Calculations with MACE-MPA-0 in MACE 0.3.16 were carried out for 9 crystals that contain iron. The table gives the resulting Young's modulus, maximum zone-centre phonon frequency without LO shift, bulk modulus and mean nearest-neighbour distance.

```
crystal,Young's modulus (GPa),"max. phonon at Γ, no LO shift (cm⁻¹)",bulk modulus (GPa),mean nearest-neighbour distance (Å)
MnFe2CoPt8 (Pmm2),259,201.89,236,2.709
FePd (P4/mmm),192,207.85,168,2.697
MnFePt2 (Pmmm),190,228.55,193,2.694
ZnCdFeNi (Pmm2),92,223.90,104,2.608
MnFe2Ni5Pd4 (Pmm2),211,243.24,173,2.569
FeNiSb (P-62m),63,259.73,114,2.541
FeNi2 (Pmmm),232,249.41,190,2.491
FeNiRuSi6 (Imm2),120,359.26,155,2.347
FeRuBi2O6 (C2/m),99,576.45,106,2.041
```

There is a general tendency for the mean nearest-neighbour distance to be smaller in crystals whose maximum zone-centre phonon frequency without LO shift is higher. Comparing MnFePt2 with ZnCdFeNi gives a counterexample. The maximum zone-centre phonon frequency without LO shift is higher for MnFePt2 (228.55 cm⁻¹ against 223.90 cm⁻¹), while the mean nearest-neighbour distance is larger (2.694 Å against 2.608 Å). Of the crystals in the table, MnFe2CoPt8 has the largest mean nearest-neighbour distance (2.709 Å) and FeRuBi2O6 the smallest (2.041 Å).